For 10 crystals of space group R-3 that contain oxygen, the volume per atom, density, formation energy and band gap were calculated with rSCAN in VASP, and the table gathers the results.

| crystal | volume per atom (Å³) | density (g/cm³) | formation energy (eV/atom) | band gap (eV) |
|---|---|---|---|---|
| Li2MgC2O6 | 9.0 | 2.668 | -2.1422 | 5.160 |
| Na2MgC2O6 | 10.2 | 2.812 | -2.0876 | 5.196 |
| MgAg2C2O6 | 10.9 | 4.968 | -1.4897 | 1.865 |
| Y2ScAlO6 | 11.3 | 5.087 | -3.7532 | 4.981 |
| La2ScAlO6 | 12.0 | 6.159 | -3.7785 | 4.895 |
| LiBiO3 | 12.4 | 7.057 | -1.3463 | 1.610 |
| Sc2SnPbO6 | 14.1 | 6.016 | -2.6288 | 3.736 |
| Ti2SnPbO6 | 15.5 | 5.553 | -2.3355 | 2.074 |
| La2SnPbO6 | 15.9 | 7.289 | -2.6450 | 2.640 |
| SnPbBi2O6 | 16.3 | 8.561 | -1.4104 | 1.987 |

Of all the crystals listed, SnPbBi2O6 has the highest density (8.561 g/cm³) and Li2MgC2O6 the lowest density (2.668 g/cm³). Crystals with a higher density tend to have a larger volume per atom as well. The rule does not hold for every pair. La2ScAlO6 has a higher density than Ti2SnPbO6 (6.159 g/cm³ against 5.553 g/cm³), yet a smaller volume per atom (12.0 Å³ against 15.5 Å³). A crystal's density equals mean atomic mass over volume per atom. In units of u and Å³, the factor 1.6605 converts this ratio to g/cm³. A mean density of 3.483 g/cm³ for the 3 crystals that contain carbon stands against 6.532 g/cm³ for all the others.